### Calculated bulk modulus, elastic constant C11 and Poisson's ratio of crystals of space group I4/mmm that contain carbon

The table below lists the bulk modulus, elastic constant C11 and Poisson's ratio I have calculated so far for 9 crystals of space group I4/mmm that contain carbon, using PET-OMAD-S in UPET.

```
crystal   bulk modulus (GPa)  C11 (GPa)  Poisson's ratio
Ta2NbC3               298.32        488            0.282
HfTi2C3               242.38        452            0.225
Nb4CN2                251.29        547            0.295
Hf2TiC3               231.49        448            0.211
Ti2MoCN2              262.31        492            0.253
Hf2NbC3               247.17        458            0.227
C                     394.75        923            0.109
Hf3CN2                251.62        467            0.228
Ta4NbC5               301.40        493            0.284
```

I find the highest elastic constant C11 for C, at 923 GPa, and the lowest elastic constant C11 for Hf2TiC3, at 448 GPa. Broadly, a crystal with a higher bulk modulus also has a higher elastic constant C11 in these results. I note an exception in Ta2NbC3 compared with Nb4CN2: its bulk modulus is higher (298.32 GPa versus 251.29 GPa), while its elastic constant C11 is lower (488 GPa versus 547 GPa). The 4 crystals that contain hafnium have a mean elastic constant C11 of 456 GPa, while the others average 589 GPa.